Minimum direct gaps for crystals of space group Imm2 that contain selenium

This table gives the minimum direct gaps of 11 crystals of space group Imm2 that contain selenium. The values come from LAK calculations run in VASP. These calculations start from structures relaxed with PBEsol. The column with the mean atomic mass comes from the formula alone.

| crystal | mean atomic mass (u) | minimum direct gap (eV) |
|---|---|---|
| Cd2Hg3Te4Se | 141.60 | 0.15 |
| SnPb2TeSe2 | 136.44 | 0.46 |
| Mg2Hg3Se5 | 104.52 | 0.90 |
| ZnCdHgSe3 | 102.55 | 0.90 |
| Sn2SeS3 | 68.76 | 1.21 |
| Cd3TeSeS | 95.98 | 1.27 |
| Cd3Te2Se | 111.90 | 1.33 |
| Zn3TeSeS | 72.46 | 2.03 |
| Zn5TeSeS3 | 62.97 | 2.11 |
| MgZn2Se3 | 65.33 | 2.79 |
| Mg3TeSeS | 51.92 | 3.01 |

Mg3TeSeS has the largest minimum direct gap, with 3.01 eV. Cd2Hg3Te4Se has the smallest, with 0.15 eV. As a rule, a higher mean atomic mass comes with a smaller minimum direct gap. The trend is clear but not strict. Cd3Te2Se and ZnCdHgSe3 form an exception. The mean atomic mass of Cd3Te2Se is 111.90 u, against 102.55 u for ZnCdHgSe3. The minimum direct gap of Cd3Te2Se is 1.33 eV, which is larger than the 0.90 eV of ZnCdHgSe3.